# Point defects in crystals that contain ruthenium: distance to the site's neighbours and change in volume per atom

Below are distance to the site's neighbours and change in volume per atom for 8 point defects in crystals that contain ruthenium. Every value is a calculated result. The calculations used PET-OMAD-S and were run in UPET 0.3.1.

| crystal | crystal structure | defect | mean distance to neighbours (Å) | change in volume (%) |
|---|---|---|---|---|
| ScRu2 | P6_3/mmc | 8.33% Hf | 3.03 | 0.0 |
| PtRu | P4/mmm | 12.5% Pd, −1.6% biaxial strain in the (001) plane | 2.70 | −0.1 |
| NbAl2Ru | I-4m2 | 20% Zr | 2.82 | 1.3 |
| ZrRuP | Pnma | 12.5% O | 2.64 | −0.2 |
| Ru4AsP | P4mm | Zn-doped, cell of 24 atoms | 2.59 | −0.4 |
| TiRuGe | P4/nmm | Zn-doped, cell of 24 atoms | 2.67 | 0.1 |
| Zr3Ru2WSi3 | Amm2 | 16.7% Hf | 2.85 | −0.3 |
| Ga4CuRu | Pmmm | Mo-doped, cell of 24 atoms | 2.60 | 1.5 |

The change in volume per atom is largest for Mo-doped Ga4CuRu (1.5 %) and smallest for Zn-doped Ru4AsP (−0.4 %). The change in volume per atom does not follow the distance to the site's neighbours in any clear way here.